# Table of densities of states near the Fermi level for crystals of three elements

The densities of states near the Fermi level given here for 6 crystals of three elements are calculated values (PBE, Elk). Atomic positions and cell parameters were taken from earlier relaxations with r2SCAN. Mean atomic masses were computed from the formula of each crystal and are not results of the calculations.

| crystal | structure | DOS within 0.2 eV of the Fermi level (states/eV per atom) | mean atomic mass (u) |
|---|---|---|---|
| SrPd2As2 | I4/mmm | 0.39 | 90 |
| TaNb3C4 | Pmmm | 0.35 | 63 |
| Zr3TiN4 | Pm-3m | 0.40 | 47 |
| TaNbC2 | P-6m2 | 0.45 | 74 |
| CdAg2Pb | F-43m | 0.35 | 134 |
| YRh3B | Pm-3m | 0.71 | 82 |

Sorting the crystals by density of states near the Fermi level does not produce any clear ordering in mean atomic mass.